**Crystals of three elements: volume per atom, band gap and density**

The volume per atom, band gap and density tabulated here were calculated for 12 crystals of three elements. The calculations used r2SCAN+D3(BJ)-ATM and were run in the unnamed plane-wave code.

```
crystal            volume per atom (Å³)  band gap (eV)  density (g/cm³)
SrCa4O5 (C2/m)                    14.32          4.079             3.80
Zr3SnS8 (Imm2)                    22.84          0.191             3.93
Al3InAs4 (P-43m)                  23.87          1.913             4.31
CuScO2 (R-3m)                     12.61          2.461             4.62
MgZn3Se4 (Cc)                     23.33          2.212             4.77
CaZnO2 (R-3m)                     11.47          2.900             4.97
Ta2Mo2O11 (R-3m)                  15.45          3.110             5.23
Ga3Sb2As (I-4m2)                  26.41          0.370             5.53
GeSbTe3 (R-3)                     32.99          0.393             5.81
NbWO4 (P-6m2)                     11.91          0.000             7.92
ScZnTl (P6_3/mmc)                 19.94          0.000             8.74
TaMo2N3 (P-6m2)                   10.18          0.000            11.28
```

Splitting the table, the 5 entries that contain oxygen average 2.510 eV in band gap, compared with 0.726 eV for the others. On balance, a larger band gap goes with a lower density in this set. An exception is Ta2Mo2O11 compared with Zr3SnS8: although the band gap of Ta2Mo2O11 is larger (3.110 eV against 0.191 eV), its density is higher (5.23 g/cm³ against 3.93 g/cm³). Another exception is found in CaZnO2 and Al3InAs4. Although CaZnO2 has the larger band gap, at 2.900 eV compared with 1.913 eV, its density is higher, being 4.97 g/cm³ against 4.31 g/cm³ for Al3InAs4.